Crystals that contain oxygen, band gap, volume per atom and density

The table holds 15 crystals that contain oxygen with their band gap, volume per atom and density, all calculated with PBEsol using VASP.

```
crystal      structure  band gap (eV)  volume per atom (Å³)  density (g/cm³)
Li2SO           P6_3mc           0.00                  12.1            2.132
KTi2AlO6          Pmm2           3.30                  13.5            3.178
BaSrO4            C2/m           2.43                  19.1            4.182
AlGaCO             R3m           0.00                  11.9            4.334
Ca2TaBiO6         Amm2           3.18                  21.0            4.478
K2InTlSe2O2       Pmm2           0.00                  26.3            4.636
TiSi2GeO8          P-1           1.70                   8.9            4.763
Mn4NiCuO8        F-43m           0.00                   9.6            5.789
Ti2TaNbO8           Pm           0.00                  11.1            6.227
Nb3WO8            Immm           0.00                  11.5            7.116
InSbO4           P-4m2           0.00                  11.4            7.299
LaLuAl2O6         Imm2           4.36                  10.4            7.399
ScBiO3            R-3c           1.96                  13.0            7.730
BiOF              Fddd           2.87                  15.4            8.770
SiBi12O20          I23           2.34                  15.4            9.301
```

I checked whether the density tracks the volume per atom, and in this set it does not in any clear way. I use the relation density = mean atomic mass / volume per atom. Taking u and Å³, the factor 1.6605 converts the result to g/cm³. Mean density: 7.570 g/cm³ over the 4 crystals that contain bismuth, 5.187 g/cm³ over all others.